## Crystals that contain phosphorus: elastic constant C44 and longitudinal speed of sound from calculation

For 13 crystals that contain phosphorus, the elastic constant C44 and longitudinal speed of sound were calculated with MACE-MPA-0 in MACE, and the table gathers the results. Mean atomic masses are fixed by the formula alone and are not outputs of the calculations.

| crystal | structure | C44 (GPa) | longitudinal speed of sound (km/s) | mean atomic mass (u) |
|---|---|---|---|---|
| Ta2P3 | P-6m2 | 65.0 | 5.06 | 91 |
| In3As2P | P3m1 | 19.8 | 4.17 | 88 |
| LaP | rock salt | 39.8 | 5.09 | 85 |
| In3AgP2Se2 | P-4m2 | 21.1 | 3.84 | 84 |
| InP | wurtzite | 26.5 | 4.76 | 73 |
| Nb2Cd3P4 | P-43m | 20.2 | 4.65 | 72 |
| CdGeP2 | I-42d | 29.6 | 4.70 | 62 |
| Li2AuP | P6_3/mmc | 18.3 | 3.72 | 60 |
| MgSnP | P4/nmm | 15.8 | 4.59 | 58 |
| Al4Sb2AsP | I-4 | 43.5 | 5.40 | 57 |
| B5Sb2AsP2 | R3m | 51.1 | 6.68 | 43 |
| AlGa2PN2 | P3m1 | 52.5 | 6.37 | 38 |
| GaB2P3 | P3m1 | 33.4 | 6.91 | 31 |

The highest elastic constant C44 in the table belongs to Ta2P3, at 65.0 GPa, and the lowest elastic constant C44 to MgSnP, at 15.8 GPa. Sorting the table by elastic constant C44 reveals a broad trend: crystals with a higher elastic constant C44 mostly have a higher longitudinal speed of sound too.

The rule does not hold for every pair. Ta2P3 has a higher elastic constant C44 than GaB2P3 (65.0 GPa against 33.4 GPa), yet a lower longitudinal speed of sound (5.06 km/s against 6.91 km/s). Averaged over the 3 crystals that contain indium, the elastic constant C44 comes to 22.5 GPa. For the others it is 36.9 GPa.